For 10 crystals of space group P4/mmm that contain copper, I give the degree of spin polarisation near the Fermi level, density of states near the Fermi level and maximum atomic spin moment below. These are calculated values, obtained with PBE as implemented in FLEUR. Structures had been relaxed with PBEsol prior to these runs. The mean atomic mass needs no calculation. It is fixed by the formula.

```
crystal	degree of spin polarisation (%)	DOS within 0.2 eV of the Fermi level (states/eV per atom)	mean atomic mass (u)	max. spin moment of an atom (μB)
AlCo6Cu	79.2	1.26	55.52	1.7
AlCo2Cu	73.1	1.21	52.10	0.6
CoCu3	56.5	0.71	62.39	1.7
FeCo2Cu	50.2	0.69	59.31	2.7
CoCu5	46.5	0.56	62.78	1.6
Fe5CoCuPt	42.6	0.84	74.60	2.6
AlNi6Cu	41.1	1.03	55.34	0.4
FeCu	30.0	0.64	59.70	2.5
MnGa2Cu	19.0	0.38	64.48	2.4
ScVCu2	16.4	0.95	55.75	1.2
```

As a rule, the density of states near the Fermi level is lower where the mean atomic mass is higher, with some exceptions. I note an exception in Fe5CoCuPt and FeCu. The mean atomic mass is 74.60 u for Fe5CoCuPt and 59.70 u for FeCu, and the density of states near the Fermi level is 0.84 states/eV per atom and 0.64 states/eV per atom, so the density of states near the Fermi level of Fe5CoCuPt is higher. The crystals that contain aluminium, 3 in number, average 1.17 states/eV per atom in density of states near the Fermi level, while the rest average 0.68 states/eV per atom. Of all entries, AlCo6Cu shows the highest density of states near the Fermi level, 1.26 states/eV per atom. At the other end is MnGa2Cu, with 0.38 states/eV per atom.